## Table of mean nearest-neighbour distance, Young's modulus and elastic constant C13 for crystals of three elements

Calculations with LDA, performed in VASP 6.6.1, provide the mean nearest-neighbour distance, Young's modulus and elastic constant C13 of the 9 crystals of three elements tabulated below.

| crystal | structure | mean nearest-neighbour distance (Å) | Young's modulus (GPa) | C13 (GPa) |
|---|---|---|---|---|
| Zn2CdTe3 | P3m1 | 2.63 | 56 | 33 |
| CaZnO2 | P3m1 | 2.00 | 63 | 94 |
| Al3InSb4 | P-4m2 | 2.67 | 71 | 41 |
| NaAsF4 | R-3m | 2.13 | 76 | 48 |
| CuScO2 | P6_3/mmc | 1.87 | 130 | 122 |
| HfTi2Fe | P4/mmm | 2.62 | 156 | 105 |
| ScInO3 | R3c | 2.06 | 195 | 132 |
| TaAlO4 | I-4m2 | 1.92 | 198 | 137 |
| MgTiB4 | P6/mmm | 1.96 | 387 | 52 |

Among the entries, MgTiB4 has the highest Young's modulus, at 387 GPa, and Zn2CdTe3 has the lowest Young's modulus, at 56 GPa. As a rule, though not without exceptions, a higher elastic constant C13 is accompanied by a higher Young's modulus. Against this tendency, CuScO2 has a higher elastic constant C13 than MgTiB4 (122 GPa and 52 GPa) but a lower Young's modulus (130 GPa and 387 GPa).